We start with a table of 8 crystals of three elements. Its columns show the formation energy and minimum direct gap, each calculated with VASP at the optB88-vdW level.

```
crystal     structure  formation energy (eV/atom)  minimum direct gap (eV)
Cs2BrCl        P4/mmm                      -2.182                      4.7
Rb2BrCl        P4/mmm                      -2.124                      4.4
K2BrCl         P4/mmm                      -2.097                      4.4
GaAlN2           R-3m                      -0.798                      2.6
Pb2SeS         P4/mmm                      -0.646                      0.4
HfAlAu   half-Heusler                      -0.557                      0.7
ZnBeTe2        Pmc2_1                      -0.421                      1.8
SiPbC2          P-4m2                       0.716                      0.9
```

The minimum direct gap ranges from 0.4 eV for Pb2SeS up to 4.7 eV for Cs2BrCl. As a rule, crystals with a larger minimum direct gap have a lower formation energy, though there are exceptions. Not every pair follows this. The formation energy of ZnBeTe2 (-0.421 eV/atom) is higher than that of Pb2SeS (-0.646 eV/atom), even though ZnBeTe2 has a larger minimum direct gap, 1.8 eV against 0.4 eV. The mean minimum direct gap is 4.5 eV for the 3 crystals that contain chlorine, and 1.3 eV for those that do not.